Using GPAW with PBE, I obtained minimum direct gaps for 10 crystals of space group P4/nmm. These are listed in the table. I took the crystal structures from a previous relaxation with rev-vdW-DF2. The mean atomic mass is not a result of the calculations. It follows directly from the formula.

```
crystal  mean atomic mass (u)  minimum direct gap (eV)
GePbO2                  77.96                    1.556
GeSnO2                  55.83                    1.969
ZnPtO2                  73.11                    0.779
CdPbO2                  87.90                    1.658
PbIF                   117.70                    1.873
MgSnO2                  43.75                    1.843
MgSn2O3                 51.62                    1.613
MgGeO2                  32.23                    2.220
Pb2SeS                 131.36                    0.306
LiHO                     7.98                    4.264
```

The largest minimum direct gap in the table belongs to LiHO (4.264 eV), the smallest to Pb2SeS (0.306 eV). Sorting by minimum direct gap shows a tendency: the crystals with a larger minimum direct gap mostly have a lower mean atomic mass. This does not hold for PbIF and ZnPtO2. Although PbIF has the larger minimum direct gap (1.873 eV against 0.779 eV), its mean atomic mass of 117.70 u is higher than that of ZnPtO2, 73.11 u. Although the minimum direct gap of PbIF (1.873 eV) is close to that of MgSnO2 (1.843 eV), their mean atomic masses differ clearly, at 117.70 u and 43.75 u.